**Calculated maximum atomic spin moment and gap between filled and empty levels of point defects in crystals that contain oxygen**

Table entries give the maximum atomic spin moment and gap between filled and empty levels for 10 point defects in crystals that contain oxygen. These values come from PBE calculations carried out in VASP 6.6.1. The crystal structures had been relaxed with PBEsol before these calculations.

```
crystal    crystal structure                                                              defect  max. spin moment of an atom (μB)  gap between filled and empty levels (eV)
GeO2                  P3_221                                        Ge vacancy, cell of 26 atoms                               0.8                                      0.44
Mg4ZnO5                 C2/m                                          Cu-doped, cell of 50 atoms                               0.6                                      0.27
ScZnAlO4                 R3m  Cu-doped, −3% biaxial strain in the (0001) plane, cell of 28 atoms                               0.6                                      0.00
Na3BiO4                 Cmmm                    12.5% N, −0.8% biaxial strain in the (001) plane                               0.5                                      0.46
ZrHf3O8                 Pmm2                          Hf vacancy (site 2 of 2), cell of 23 atoms                               0.4                                      0.00
LaN3O6                   R3m                                                             16.7% C                               0.3                                      1.10
LaYAl2O6                 R32                                          Pb-doped, cell of 40 atoms                               0.3                                      0.21
ScSbO4                   I-4                                                             6.25% F                               0.2                                      0.70
SiGeN2O                 P2_1                                                               25% B                               0.2                                      0.00
ScAlIn2O6                 R3                                          Pb-doped, cell of 40 atoms                               0.2                                      0.00
```

The 3 crystals that contain aluminium have a mean gap between filled and empty levels of 0.07 eV. For the others, the mean is 0.42 eV. There is no discernible relation between the maximum atomic spin moment and the gap between filled and empty levels in these data.